### Calculated ionisation energy, electron affinity and mean nearest-neighbour distance of sheets that contain selenium

Values: ionisation energy, electron affinity and mean nearest-neighbour distance of 15 sheets that contain selenium, obtained from PBE calculations run in the unnamed plane-wave code.

```
crystal        ionisation energy (eV)  electron affinity (eV)  mean nearest-neighbour distance (Å)
ScSbTe2Se                         5.2                     4.2                               2.7822
BiSb3Te4Se2                       5.1                     4.4                               2.9998
Sc4Te4SeS                         5.2                     4.8                               2.7166
PtSn2Se2S4                        6.3                     4.8                               2.5030
MgSbSe3                           6.0                     4.9                               2.5786
InSbTe2Se                         5.0                     4.9                               2.8815
Bi2Sb2Te2SeS3                     5.4                     4.9                               2.8009
TiW2Se5S                          5.6                     5.1                               2.4980
ScInTe2Se                         5.2                     5.1                               2.7349
ZrSe2                             5.6                     5.1                               2.7045
ZrSeS                             5.9                     5.3                               2.6156
HfSn3SeS7                         6.5                     5.8                               2.5781
ZrSn3SeS7                         6.5                     5.9                               2.5678
TiSn3SeS7                         6.5                     5.9                               2.5116
ZrSnSe2S2                         6.2                     6.2                               2.6320
```

- At the extremes of electron affinity stand ZrSnSe2S2 with 6.2 eV and ScSbTe2Se with 4.2 eV.
- The electron affinity mostly rises with the ionisation energy: a higher ionisation energy tends to come with a larger electron affinity.
- PtSn2Se2S4 goes against this: its ionisation energy is higher than that of ScInTe2Se (6.3 eV against 5.2 eV), yet its electron affinity is smaller (4.8 eV against 5.1 eV).
- Averaged over the 5 crystals that contain tin, the electron affinity is 5.7 eV, against 4.9 eV for the remainder.